We worked through 7 point defects in crystals that contain silicon in SIESTA 5.4.2, computing the change in volume per atom and density of states near the Fermi level of each with PBEsol, and the results went into the table below.

| crystal | crystal structure | defect | change in volume (%) | DOS within 0.4 eV of the Fermi level (states/eV per atom) |
|---|---|---|---|---|
| TiTaSi2 | P-6m2 | 25% Zr | 2.760 | 0.51 |
| PtSi | Pnma | 25% Pb | 12.510 | 0.30 |
| Si3Sn | Cm | 11.1% Al | −1.237 | 0.10 |
| Ni3PdSi4 | Pm | 16.7% Pt | 3.324 | 0.30 |
| Si2GeSn2 | Imm2 | 25% As | 2.211 | 0.18 |
| ZrTiSi2 | Pmn2_1 | 25% Ta | 0.123 | 0.39 |
| BaSi2 | CdI2 type | Sr-doped, cell of 27 atoms | −0.708 | 0.34 |

Between density of states near the Fermi level and change in volume per atom we found no clear relation in this table. TiTaSi2 with 25% Zr stood out with the highest density of states near the Fermi level of the set, 0.51 states/eV per atom, and Si3Sn with 11.1% Al with the lowest density of states near the Fermi level, 0.10 states/eV per atom.